Results for films with (010) faces that contain platinum: mean nearest-neighbour distance, work function and surface energy

The mean nearest-neighbour distance, work function and surface energy of 15 films with (010) faces that contain platinum were computed with the unnamed code, using PBEsol, and are shown in the following table.

\begin{tabular}{lrrrrr}
\hline
crystal & crystal structure & film & mean nearest-neighbour distance (Å) & work function (eV) & surface energy (J/m²) \\
\hline
CoPtSi2(010) & Pmc2\_1 & 11.8 Å & 2.28 & 4.795 & 2.353 \\
NiPtSiGe(010) & P2\_1/m & 7.1 Å & 2.31 & 4.815 & 1.691 \\
Ni2Pd3PtSi3(010) & Amm2 & 21.1 Å & 2.34 & 4.792 & 2.138 \\
CoCu5Pt(010) & Cm & 5.2 Å & 2.40 & 4.703 & 2.032 \\
NiPt5SiGe3(010) & Amm2 & 6.9 Å & 2.40 & 4.933 & 1.366 \\
Pd5PtSi3(010) & Amm2 & 11.1 Å & 2.40 & 4.780 & 1.726 \\
PdPtSi2(010) & Pmc2\_1 & 18.0 Å & 2.40 & 4.830 & 2.239 \\
Pt2SiGe(010) & Pmc2\_1 & 18.0 Å & 2.42 & 4.707 & 1.927 \\
PdPtSiGe(010) & Pmc2\_1 & 18.3 Å & 2.44 & 4.312 & 1.751 \\
PtTeSe(010) & Cm & 3.9 Å & 2.45 & 4.533 & 0.577 \\
NiCu2Pt(010) & Cm & 7.9 Å & 2.47 & 4.819 & 2.185 \\
ZrPtSi2(010) & Pmn2\_1 & 11.5 Å & 2.50 & 3.661 & 2.047 \\
LaPt2SiGe(010) & Pmm2 & 10.8 Å & 2.57 & 4.082 & 1.221 \\
ZrPtGe2(010) & Pmn2\_1 & 6.2 Å & 2.60 & 3.954 & 1.310 \\
CaGaPt(010) & Pnma & 6.6 Å & 2.64 & 3.385 & 1.112 \\
\hline
\end{tabular}

As a rule, the mean nearest-neighbour distance is smaller where the work function is larger, though the rule is not strict. Compare NiCu2Pt(010) with CoCu5Pt(010). The work function of NiCu2Pt(010) is larger (4.819 eV against 4.703 eV), while its mean nearest-neighbour distance is larger (2.47 Å against 2.40 Å), contrary to the tendency. No crystal in the table exceeds the work function of NiPt5SiGe3(010), which is 4.933 eV, and none falls below that of CaGaPt(010), which is 3.385 eV. The mean work function is 4.840 eV for the 4 crystals that contain nickel and 4.340 eV for all others.